Distance to the site's neighbours, substitution energy and change in volume per atom in a set of point defects in crystals that contain indium

Listed below are 16 point defects in crystals that contain indium together with their distance to the site's neighbours, substitution energy and change in volume per atom, each obtained from a PET-OMAD-S calculation in UPET.

| crystal | crystal structure | defect | mean distance to neighbours (Å) | substitution energy (eV) | change in volume (%) |
|---|---|---|---|---|---|
| AlInAsP | Pmm2 | Si-doped, cell of 32 atoms | 2.4836 | 1.65 | 0.762 |
| AlIn2As3 | Imm2 | Hg-doped, cell of 30 atoms | 2.6119 | 1.42 | 1.307 |
| AlGa2In3As6 | P3m1 | Ge-doped, cell of 36 atoms | 2.5009 | 1.24 | 0.162 |
| AlGaIn2Sb3As | Amm2 | Si-doped, cell of 32 atoms | 2.5611 | 0.94 | −0.187 |
| Hf2InN | P6_3/mmc | Nb-doped, cell of 32 atoms | 2.2418 | 0.85 | −0.476 |
| AlInSbAs | P3m1 | Ge-doped, cell of 36 atoms | 2.5473 | 0.79 | −0.776 |
| In4SbAs3 | P-43m | Sn-doped, cell of 32 atoms | 2.7334 | 0.78 | 0.189 |
| GaIn2Sb3 | Pm | Ge-doped, cell of 24 atoms | 2.5722 | 0.62 | −1.669 |
| GaInAs2 | P-4m2 | Zn-doped, cell of 32 atoms | 2.4606 | 0.42 | −0.201 |
| In2Au | antifluorite | Hg-doped, cell of 24 atoms | 2.8768 | 0.33 | −0.132 |
| InSb | zinc blende | Bi-doped, cell of 32 atoms | 2.8824 | 0.28 | 0.462 |
| RbIn2Au4 | I4/mcm | Cs-doped, cell of 28 atoms | 3.4729 | 0.13 | 0.857 |
| LuZnInNi | F-43m | Cu-doped, cell of 32 atoms | 2.7694 | −0.05 | −0.510 |
| InB2As2P | P3m1 | Zn-doped, cell of 24 atoms | 2.3402 | −0.09 | 4.232 |
| LiInO | P4/mmm | Zn-doped, −1.5% biaxial strain in the (001) plane, cell of 24 atoms | 1.8248 | −0.11 | 0.119 |
| CuInS2 | I-42d | Li-doped, cell of 32 atoms | 2.3748 | −1.74 | 0.721 |

Of the crystals listed, Cs-doped RbIn2Au4 has the largest distance to the site's neighbours, at 3.4729 Å, and Zn-doped LiInO the smallest distance to the site's neighbours, at 1.8248 Å. No clear relationship between the substitution energy and the distance to the site's neighbours emerges from this table. The defects considered carry no charge. Their energies assume that atoms are exchanged with the pure elements.